**Minimum direct gap and formation energy for a set of crystals that contain thallium**

Here we look at 11 crystals that contain thallium. For each one, the minimum direct gap and formation energy were calculated with PBEsol, using VASP.

| crystal | minimum direct gap (eV) | formation energy (eV/atom) |
|---|---|---|
| AlTlHgTe4 (I-4) | 0.2 | -0.210 |
| GaTlTeSe (Fmmm) | 0.2 | -0.419 |
| KTlTe (Pnma) | 0.9 | -0.612 |
| InTlI2 (P4/mmm) | 1.3 | -0.626 |
| YTlTe2 (I4/mcm) | 0.5 | -0.818 |
| Tl2BrCl (R-3m) | 1.9 | -0.923 |
| Tl2MoO6 (P-31m) | 1.2 | -1.183 |
| CsRbTl2BrCl5 (Imm2) | 1.3 | -1.311 |
| LaTlSe2 (R-3m) | 2.0 | -1.394 |
| CsTiTlBr6 (P3m1) | 1.5 | -1.416 |
| Cs2TlBiCl6 (Fm-3m) | 1.8 | -1.464 |

- The minimum direct gap and the formation energy tend to move in opposite directions in this table, although not without exception.
- Compare Tl2BrCl with CsRbTl2BrCl5. Although Tl2BrCl has the larger minimum direct gap of the two (1.9 eV and 1.3 eV), its formation energy of -0.923 eV/atom is higher than the -1.311 eV/atom of CsRbTl2BrCl5.
- The 4 crystals that contain tellurium have a mean minimum direct gap of 0.5 eV, while the rest have a mean of 1.6 eV.